The numbers in this table are calculated, not measured: lattice parameter b and lattice parameter a for 8 crystals of space group Cm that contain oxygen, from rev-vdW-DF2 runs in Quantum ESPRESSO 7.5.

```
crystal,b (Å),a (Å)
Cu2GeSnO4,5.4292,5.45
BaSn3O4,4.8817,5.27
HfCu2SnO4,5.4212,5.64
GeSn3O4,4.6205,5.06
Mg2CuGeO4,4.1864,4.28
Mg3GeO4,4.2317,4.30
CdSn3O4,4.5763,5.16
MgSn3O4,4.4684,5.04
```

HfCu2SnO4 comes out with the largest lattice parameter a, 5.64 Å. The smallest lattice parameter a belongs to Mg2CuGeO4, at 4.28 Å. There is a general tendency for a larger lattice parameter b to come with a larger lattice parameter a. Cu2GeSnO4 and HfCu2SnO4 don't fit this. The lattice parameter b of Cu2GeSnO4 is larger (5.4292 Å vs. 5.4212 Å), but its lattice parameter a of 5.45 Å is smaller than the 5.64 Å of HfCu2SnO4. The 3 crystals that contain magnesium have a mean lattice parameter a of 4.54 Å. For the others the mean is 5.32 Å.